## Survey of density of states near the Fermi level, band gap and density in crystals that contain lutetium

The table lists the density of states near the Fermi level, band gap and density of 8 crystals that contain lutetium, calculated with r2SCAN in VASP.

| crystal | structure | DOS within 0.2 eV of the Fermi level (states/eV per atom) | band gap (eV) | density (g/cm³) |
|---|---|---|---|---|
| LuB6 | Pm-3m | 0.1 | 0.0 | 5.9 |
| Lu3InN | Pm-3m | 0.4 | 0.0 | 10.7 |
| LuPd2Sn | Heusler | 0.4 | 0.0 | 11.3 |
| LuOs2Si2 | I4/mmm | 0.6 | 0.0 | 12.4 |
| LuTaZnPt | P4mm | 0.6 | 0.0 | 14.1 |
| LuRh3B | Pm-3m | 0.7 | 0.0 | 11.5 |
| LuTe | WC type | 1.0 | 0.0 | 9.1 |
| Li2LuMg | Heusler | 1.0 | 0.0 | 4.1 |

Within this set, the density does not follow the density of states near the Fermi level in any recognizable way. At the two ends of the range in density stand LuTaZnPt, with 14.1 g/cm³, and Li2LuMg, with 4.1 g/cm³.